This table holds calculated band gap and effective electron mass for 7 crystals that contain nitrogen. The method is r2SCAN+rVV10, and the program is the unnamed code.

\begin{tabular}{lrrr}
\hline
crystal & structure & band gap (eV) & electron mass (mₑ) \\
\hline
Ga2B2AsN3 & Pmm2 & 1.25 & 0.36 \\
AlGa3In2N6 & P3m1 & 0.89 & 0.15 \\
Ge3N4 & P6\_3/m & 2.69 & 0.26 \\
Si3N4 & I-43d & 4.70 & 0.61 \\
Sc5AlN6 & P-6m2 & 1.14 & 0.48 \\
YSc2N3 & P-3m1 & 0.32 & 0.22 \\
AlGa3PN3 & Cm & 0.40 & 0.19 \\
\hline
\end{tabular}

The band gap is mostly larger where the effective electron mass is larger. Sc5AlN6 and Ge3N4 break the pattern. The effective electron mass of Sc5AlN6 is larger (0.48 mₑ against 0.26 mₑ), but its band gap is smaller (1.14 eV against 2.69 eV). A further exception is YSc2N3 against AlGa3In2N6: its effective electron mass is larger (0.22 mₑ against 0.15 mₑ), but its band gap is smaller (0.32 eV against 0.89 eV). The band gap is largest for Si3N4, at 4.70 eV, and smallest for YSc2N3, at 0.32 eV. The 3 entries that contain aluminium average 0.81 eV in band gap, against 2.24 eV for all other entries. Calculations of this kind leave open whether all these crystals can be made. Some of them exist only on paper.